Band gaps of crystals of space group Imm2

The table below holds 8 crystals of space group Imm2. Its columns give the band gaps. The values come from calculations with PBEsol in Elk 10.4.9. The atomic positions and cells had already been relaxed with r2SCAN. The mean atomic mass follows from the formula, not from the calculations.

```
crystal	mean atomic mass (u)	band gap (eV)
PtRu3	124.57	0.00
TiNbMo2	83.17	0.00
SiSn	73.40	0.00
Si2Ge3Sn	65.46	0.20
SrCaHf2O6	58.07	4.04
YScInN3	48.45	1.12
SrCaZr2O6	40.61	3.66
YScAlN3	33.81	0.46
```

The mean atomic mass and the band gap tend to move in opposite directions. A higher mean atomic mass mostly comes with a smaller band gap. SrCaHf2O6 and YScAlN3 do not fit the tendency. SrCaHf2O6 has a higher mean atomic mass (58.07 u, against 33.81 u for YScAlN3). Its band gap is larger all the same (4.04 eV, against 0.46 eV).